The work function and density of states near the Fermi level of the 7 films with (001) faces in the following table are calculated values, obtained with AM05 as implemented in Quantum ESPRESSO 7.5. The calculations start from structures that had already been relaxed with PBEsol.

```
crystal      crystal structure                    film  work function (eV)  DOS within 0.2 eV of the Fermi level (states/eV per atom)
VNiPt(001)                C2/c                   8.5 Å                 5.0                                                      1.115
Ta(001)                    bcc                  21.3 Å                 3.7                                                      1.114
VO2(001)                rutile                   7.0 Å                 4.6                                                      0.507
CsSi(001)                 Cmcm                   9.7 Å                 1.8                                                      0.674
Ag2Au3(001)                  –  7 Å, Ag at the surface                 4.2                                                      0.273
WSi2(001)               I4/mmm                  11.7 Å                 4.4                                                      0.513
HfN(001)             rock salt                   4.5 Å                 3.0                                                      0.466
```

Across these entries, the work function does not follow the density of states near the Fermi level in any recognizable way. At one end of the range stands VNiPt(001), whose work function of 5.0 eV is the largest in the table, and at the other end CsSi(001), with 1.8 eV.